### Crystals of four elements: Poisson's ratio, bulk modulus and estimated Vickers hardness

r2SCAN+D3(BJ)-ATM calculations in the unnamed plane-wave code gave the Poisson's ratio, bulk modulus and estimated Vickers hardness listed here for 7 crystals of four elements. Calculations like these leave open whether all the crystals can be made. Some of them exist only on paper.

| crystal | Poisson's ratio | bulk modulus (GPa) | estimated Vickers hardness (GPa) |
|---|---|---|---|
| In4SbAsP2 (Pmm2) | 0.2905 | 60.2 | 4.43 |
| AlGaIn4N6 (Cm) | 0.3055 | 160.8 | 10.85 |
| AlGaAsP (I2_12_12_1) | 0.2487 | 83.7 | 7.63 |
| GaBPN (P3m1) | 0.2027 | 174.2 | 19.50 |
| GaIn3As3P (Amm2) | 0.2796 | 65.4 | 5.10 |
| Al2InSbP2 (P3m1) | 0.2745 | 70.5 | 5.65 |
| GaIn3SbAs3 (Amm2) | 0.2840 | 56.1 | 4.28 |

Ranking the crystals by bulk modulus gives exactly their ranking by estimated Vickers hardness. Averaged over the 4 crystals that contain arsenic, the bulk modulus is 66.4 GPa. For the others it is 135.2 GPa.